**Computed densities of states near the Fermi level in a set of crystals of two elements**

This table holds calculated densities of states near the Fermi level for 8 crystals of two elements. The method was PBEsol+D3(BJ), and the program GPAW 26.7.0. The crystal structures had been relaxed beforehand with a different method, PBE+D3(BJ). The column for mean atomic mass is obtained from the formula of each crystal and not from the calculations.

| crystal | structure | mean atomic mass (u) | DOS within 0.2 eV of the Fermi level (states/eV per atom) |
|---|---|---|---|
| SnO | P4/nmm | 67.35 | 0.0 |
| GaS | NiAs type | 50.89 | 0.3 |
| In2Te3 | R-3m | 122.49 | 0.3 |
| Sb2Se | P4/nmm | 107.50 | 0.4 |
| Sb2Te | P4/nmm | 123.71 | 0.5 |
| CuSe | NiAs type | 71.26 | 0.6 |
| CuSe | P4/nmm | 71.26 | 0.7 |
| CuSe | zinc blende | 71.26 | 0.8 |

Among these crystals the density of states near the Fermi level is highest for CuSe (zinc blende) (0.8 states/eV per atom) and lowest for SnO (0.0 states/eV per atom). No clear connection between the mean atomic mass and the density of states near the Fermi level is apparent in these data. For the 3 entries that contain copper, the mean density of states near the Fermi level comes to 0.7 states/eV per atom. The rest of the table averages 0.3 states/eV per atom.